The table holds calculated band gaps of 13 crystals of space group Fm-3m. Method: HSE06@PBE. Program: GPAW 26.7.0. Before these calculations, the structures had been relaxed with r2SCAN. Unlike the other values, the mean atomic mass is fixed by the formula.

```
crystal     mean atomic mass (u)  band gap (eV)
RbKCd2F6                    46.3          5.032
Cs2GeH6                     38.3          2.488
Cs2PdF6                     54.0          4.495
Ca2ZrPbO6                   47.5          4.488
Sr2NbAlO6                   39.1          4.958
Ba2CaMoO6                   50.7          3.934
K2NaAlF6                    24.2          9.491
K3SbCl6                     45.2          4.222
Rb2SeBr6                    81.0          2.496
Li3Sb                       35.6          1.202
K3MoCl6                     42.6          3.426
NaLaZr2O6                   44.0          4.751
Rb2AgBiCl6                  70.0          2.821
```

The band gap is largest for K2NaAlF6 (9.491 eV) and smallest for Li3Sb (1.202 eV). No clear link between the mean atomic mass and the band gap appears here. 3 crystals contain fluorine. Their mean band gap is 6.339 eV. For the others it is 3.479 eV.